**Crystals with the wurtzite structure: volume per atom and lattice parameter c**

Listed are 12 crystals with the wurtzite structure and their volume per atom and lattice parameter c. The calculations used SCAN and were carried out in VASP 6.6.1.

| crystal | volume per atom (Å³) | c (Å) |
|---|---|---|
| GeSn | 28.775 | 7.1192 |
| MgS | 22.437 | 6.4385 |
| CdO | 16.337 | 5.6810 |
| MgSe | 26.047 | 6.7943 |
| InS | 27.581 | 8.2052 |
| BeTe | 22.449 | 6.5699 |
| AuS | 21.208 | 6.7475 |
| ZnS | 19.374 | 6.2256 |
| SnC | 16.145 | 5.8490 |
| InSb | 34.657 | 7.5711 |
| VN | 10.536 | 5.4858 |
| AlSb | 29.389 | 7.1713 |

Crystals with a larger volume per atom tend to have a larger lattice parameter c as well. Not every crystal fits. AlSb has the larger volume per atom (29.389 Å³, against 27.581 Å³ for InS) but the smaller lattice parameter c (7.1713 Å, against 8.2052 Å).